The rows hold 14 crystals that contain aluminium. Their minimum direct gaps are calculated values, obtained with PBE in FLEUR. Before these calculations, each structure was relaxed with PBEsol. Mean atomic mass comes from the formula alone, not from the calculations.

| crystal | structure | mean atomic mass (u) | minimum direct gap (eV) |
|---|---|---|---|
| AlGa3P4 | Pmm2 | 45 | 1.627 |
| InAlN2 | Pmn2_1 | 42 | 1.114 |
| Al4SbAs3 | Pmm2 | 57 | 0.880 |
| Sc2AlInN4 | R-3m | 36 | 2.123 |
| ScAlCu2O4 | P-3m1 | 33 | 2.203 |
| LaAlO3 | P3m1 | 43 | 2.713 |
| NbAlO4 | P2_1/c | 31 | 2.250 |
| Al2Ga2As3P | P-4m2 | 56 | 1.211 |
| ScZnAlC2 | P-4m2 | 32 | 0.612 |
| Y2AlInN4 | P3m1 | 47 | 1.202 |
| ScAlN2 | Pmmn | 25 | 0.903 |
| Sc2AlBiO6 | R3 | 42 | 2.617 |
| AlGa2As3 | Imm2 | 65 | 0.959 |
| Al3InN4 | P3m1 | 31 | 1.456 |

In this table the mean atomic mass neither rises nor falls with the minimum direct gap in any clear way. A calculation like this says nothing about synthesis. Some of these crystals exist only on paper.